# Crystals of space group Fd-3m, density and lattice parameter a from calculation

The table lists the density and lattice parameter a of 6 crystals of space group Fd-3m, calculated with CHGNet 0.3.0+D3(BJ) in the chgnet package. Unlike the other columns, the mean atomic mass follows from the chemical formula rather than from calculation.

\begin{tabular}{lrrr}
\hline
crystal & density (g/cm³) & a (Å) & mean atomic mass (u) \\
\hline
SiO2 & 1.94 & 7.44 & 20.0 \\
GeO2 & 2.76 & 7.96 & 34.9 \\
SnO2 & 2.83 & 8.91 & 50.2 \\
As2O3 & 4.20 & 10.78 & 39.6 \\
Sb2O3 & 5.98 & 10.90 & 58.3 \\
Bi2O3 & 8.81 & 11.20 & 93.2 \\
\hline
\end{tabular}

The lattice parameter a ranges from 7.44 Å for SiO2 to 11.20 Å for Bi2O3. Density and lattice parameter a place the crystals in an identical order. The homologous series SiO2 7.44 Å, GeO2 7.96 Å, SnO2 8.91 Å shows a monotonic increase of lattice parameter a.